### Calculated Poisson's ratio and maximum zone-centre phonon frequency without LO shift for crystals that contain tellurium

The table lists 9 crystals that contain tellurium together with their Poisson's ratio and maximum zone-centre phonon frequency without LO shift, as calculated with PET-OMat-S+D3(BJ) in UPET. Unlike the other columns, the mean atomic mass comes straight from the formula rather than from the calculations.

```
crystal      structure  Poisson's ratio  max. phonon at Γ, no LO shift (cm⁻¹)  mean atomic mass (u)
Al6TeO12           R-3             0.28                                   792                 25.34
MgCd4TeS4        I-4m2             0.38                                   347                 72.98
Zn2CdTe2Se       I-4m2             0.31                                   197                 96.22
MgCd2Te2Se        P3m1             0.36                                   296                 97.22
W2TeS3          Pmc2_1             0.22                                   415                 98.58
W2TeSe3           Imm2             0.23                                   299                122.03
BiSb3Te4Se2         Pm             0.21                                   167                124.26
BiSbTe2Se          R3m             0.28                                   172                132.98
Bi5SbTe8Se          Cm             0.30                                   151                151.10
```

At the top end of the maximum zone-centre phonon frequency without LO shift column is Al6TeO12 (792 cm⁻¹), and at the bottom end is Bi5SbTe8Se (151 cm⁻¹). On the whole, the mean atomic mass goes down as the maximum zone-centre phonon frequency without LO shift goes up, although some crystals may not fit the trend. Compare W2TeS3 with Zn2CdTe2Se. The maximum zone-centre phonon frequency without LO shift is higher for W2TeS3 (415 cm⁻¹ against 197 cm⁻¹), but the mean atomic mass of W2TeS3 is higher (98.58 u against 96.22 u). The mean maximum zone-centre phonon frequency without LO shift is 214 cm⁻¹ among the 6 crystals that contain selenium and 518 cm⁻¹ among those that don't.